**Computed effective electron mass, minimum direct gap and density of crystals of space group Imm2**

Below you will find 10 crystals of space group Imm2 with their effective electron mass, minimum direct gap and density, all of them computed with r2SCAN in VASP.

```
crystal     electron mass (mₑ)  minimum direct gap (eV)  density (g/cm³)
SrCaHf2O6                0.659                    4.777            7.310
NaNO2                    2.635                    2.954            2.240
YScGaN3                  0.388                    2.033            5.668
Ga2Se2S                  0.196                    1.871            4.510
TiSi4C5                  0.395                    1.530            3.364
Cd3Te2Se                 0.089                    0.982            5.627
Al2GaSb2As               0.169                    0.924            4.518
Li2SnTe3                 0.288                    0.807            4.371
AlGa4Sb5                 0.039                    0.656            5.237
In3As2P                  0.027                    0.368            5.279
```

Looking down the columns, the crystals with the larger minimum direct gap usually also have the larger effective electron mass. Compare Cd3Te2Se and Li2SnTe3: the minimum direct gap is larger for Cd3Te2Se (0.982 eV, against 0.807 eV), but the effective electron mass is smaller (0.089 mₑ, against 0.288 mₑ). The minimum direct gap ranges from 0.368 eV for In3As2P to 4.777 eV for SrCaHf2O6.